Crystals that contain chlorine, calculated birefringence, refractive index and band gap

This page collects calculated birefringence, refractive index and band gap for 8 crystals that contain chlorine. The calculations were carried out in VASP 6.6.1 at the PBEsol level. All structures had been relaxed beforehand, with PBE. The mean atomic mass column is obtained from the formula alone, not from the calculations.

```json
[
  {"crystal": "K2NaCl3 (P-3m1)", "birefringence, extraordinary less ordinary index": 0.003, "mean atomic mass (u)": 34.59, "long-wavelength refractive index": 1.55, "band gap (eV)": 4.81},
  {"crystal": "Rb2BrCl (P4/mmm)", "birefringence, extraordinary less ordinary index": -0.006, "mean atomic mass (u)": 71.57, "long-wavelength refractive index": 1.66, "band gap (eV)": 3.92},
  {"crystal": "Cs2ZrCl6 (Fm-3m)", "birefringence, extraordinary less ordinary index": 0.000, "mean atomic mass (u)": 63.30, "long-wavelength refractive index": 1.67, "band gap (eV)": 3.65},
  {"crystal": "Rb2ZrCl6 (Fm-3m)", "birefringence, extraordinary less ordinary index": 0.000, "mean atomic mass (u)": 52.76, "long-wavelength refractive index": 1.68, "band gap (eV)": 3.58},
  {"crystal": "CsKTeCl6 (F-43m)", "birefringence, extraordinary less ordinary index": 0.000, "mean atomic mass (u)": 56.92, "long-wavelength refractive index": 1.78, "band gap (eV)": 2.62},
  {"crystal": "SrPbCl4 (R-3m)", "birefringence, extraordinary less ordinary index": -0.015, "mean atomic mass (u)": 72.77, "long-wavelength refractive index": 1.94, "band gap (eV)": 4.01},
  {"crystal": "PbCl2 (rutile)", "birefringence, extraordinary less ordinary index": 0.047, "mean atomic mass (u)": 92.70, "long-wavelength refractive index": 2.03, "band gap (eV)": 2.99},
  {"crystal": "Cs2AgSbCl6 (Fm-3m)", "birefringence, extraordinary less ordinary index": 0.000, "mean atomic mass (u)": 70.81, "long-wavelength refractive index": 2.11, "band gap (eV)": 1.28}
]
```

In general, the band gap is smaller where the refractive index is higher. SrPbCl4 and Cs2ZrCl6 go against this. Although the refractive index of SrPbCl4 (1.94) is higher than that of Cs2ZrCl6 (1.67), a larger band gap is obtained for SrPbCl4: 4.01 eV against 3.65 eV.